Listed below are 7 crystals that contain cerium together with their minimum direct gaps. These quantities were computed with HSE06, and the calculations were run in the unnamed code. The crystal structures used in these calculations had previously been relaxed with PBEsol. The mean atomic mass follows from the formula of each compound and is included for reference, not as a calculated result.

```
crystal,mean atomic mass (u),minimum direct gap (eV)
CeTeO (half-Heusler),94.6,1.614
CeSeO (half-Heusler),78.4,2.176
CeSO (half-Heusler),62.7,2.484
Ce3HfO8 (P4/mmm),60.6,3.652
Ce3ZrO8 (C2/c),53.3,3.678
Ce3ZrO8 (P4/mmm),53.3,3.670
Ce3ZrO8 (C2/m),53.3,3.728
```

A larger minimum direct gap is, for the most part, accompanied by a lower mean atomic mass. On average, the minimum direct gap is 3.692 eV for the 3 crystals that contain zirconium and 2.482 eV for the others.